## Calculated maximum gap near the Fermi level, maximum atomic spin moment and distance to the site's neighbours for tellurium-doped crystals that contain iodine

We run PBE calculations in VASP 6.6.1 on 8 tellurium-doped crystals that contain iodine and collect their maximum gap near the Fermi level, maximum atomic spin moment and distance to the site's neighbours in the table below.

| crystal | crystal structure | defect | max. gap near the Fermi level (eV) | max. spin moment of an atom (μB) | mean distance to neighbours (Å) |
|---|---|---|---|---|---|
| Li4PbSe2I2 | P4/mmm | Te-doped, cell of 36 atoms | 0.72 | 0.07 | 2.854 |
| PbICl | Pnma | Te-doped, cell of 24 atoms | 2.02 | 0.32 | 3.204 |
| K2IBr | P4/mmm | Te-doped, cell of 32 atoms | 2.38 | 0.36 | 3.687 |
| K4I3Cl | Pm-3m | Te-doped, cell of 32 atoms | 2.71 | 0.42 | 3.772 |
| MgI2 | – | Te-doped, sheet, cell of 36 atoms | 3.05 | 0.33 | 2.944 |
| KI | rock salt | Te-doped, cell of 32 atoms | 3.05 | 0.41 | 3.621 |
| CsRb3ICl3 | Pm-3m | Te-doped, cell of 32 atoms | 3.41 | 0.42 | 3.539 |
| LiI | NiAs type | Te-doped, cell of 48 atoms | 3.68 | 0.33 | 2.955 |

Maximum atomic spin moment and distance to the site's neighbours tend to move together here: a larger maximum atomic spin moment usually comes with a larger distance to the site's neighbours. Not every pair follows it. Te-doped CsRb3ICl3 has a maximum atomic spin moment of 0.42 μB and Te-doped K2IBr one of 0.36 μB, but the distance to the site's neighbours of Te-doped CsRb3ICl3 is 3.539 Å, which is smaller than the 3.687 Å of Te-doped K2IBr. If we scan the distance to the site's neighbours column, Te-doped K4I3Cl comes out on top and Te-doped Li4PbSe2I2 ends up at the bottom. Averaging the distance to the site's neighbours over the 3 crystals that contain potassium gives 3.693 Å. Over the remaining crystals it gives 3.099 Å.